Point defects in crystals that contain selenium, calculated distance to the site's neighbours and density of states near the Fermi level

Each row gives distance to the site's neighbours and density of states near the Fermi level for one of 10 point defects in crystals that contain selenium. The values come from PBE+D3(BJ) calculations in VASP.

```json
[
  {"crystal": "ReMo3Se8", "crystal structure": "Pmm2", "defect": "Bi-doped, cell of 24 atoms", "mean distance to neighbours (Å)": 2.761, "DOS within 0.4 eV of the Fermi level (states/eV per atom)": 0.50},
  {"crystal": "TaWSe3S", "crystal structure": "P3m1", "defect": "25% Nb", "mean distance to neighbours (Å)": 2.526, "DOS within 0.4 eV of the Fermi level (states/eV per atom)": 0.47},
  {"crystal": "Hf3Ta2Se4S6", "crystal structure": "P3m1", "defect": "Bi-doped, cell of 45 atoms", "mean distance to neighbours (Å)": 3.045, "DOS within 0.4 eV of the Fermi level (states/eV per atom)": 0.37},
  {"crystal": "Nb2Mo2Se7S", "crystal structure": "P3m1", "defect": "25% Sb", "mean distance to neighbours (Å)": 2.713, "DOS within 0.4 eV of the Fermi level (states/eV per atom)": 0.35},
  {"crystal": "NbWSe2S2", "crystal structure": "P3m1", "defect": "12.5% Sb", "mean distance to neighbours (Å)": 2.953, "DOS within 0.4 eV of the Fermi level (states/eV per atom)": 0.34},
  {"crystal": "TiMoSe3S", "crystal structure": "P3m1", "defect": "Sb-doped, cell of 24 atoms", "mean distance to neighbours (Å)": 2.918, "DOS within 0.4 eV of the Fermi level (states/eV per atom)": 0.34},
  {"crystal": "W4Te5Se3", "crystal structure": "Pm", "defect": "10% Sb", "mean distance to neighbours (Å)": 2.773, "DOS within 0.4 eV of the Fermi level (states/eV per atom)": 0.33},
  {"crystal": "TiSn3Se8", "crystal structure": "C2/m", "defect": "6.25% Sb", "mean distance to neighbours (Å)": 2.728, "DOS within 0.4 eV of the Fermi level (states/eV per atom)": 0.28},
  {"crystal": "ZrTiSe4", "crystal structure": "P2/m", "defect": "Bi-doped, +2.4% biaxial strain in the (100) plane, cell of 24 atoms", "mean distance to neighbours (Å)": 2.860, "DOS within 0.4 eV of the Fermi level (states/eV per atom)": 0.22},
  {"crystal": "MgSe3N", "crystal structure": "R-3", "defect": "25% O", "mean distance to neighbours (Å)": 2.033, "DOS within 0.4 eV of the Fermi level (states/eV per atom)": 0.21}
]
```

We find no clear trend of the density of states near the Fermi level with the distance to the site's neighbours in this set.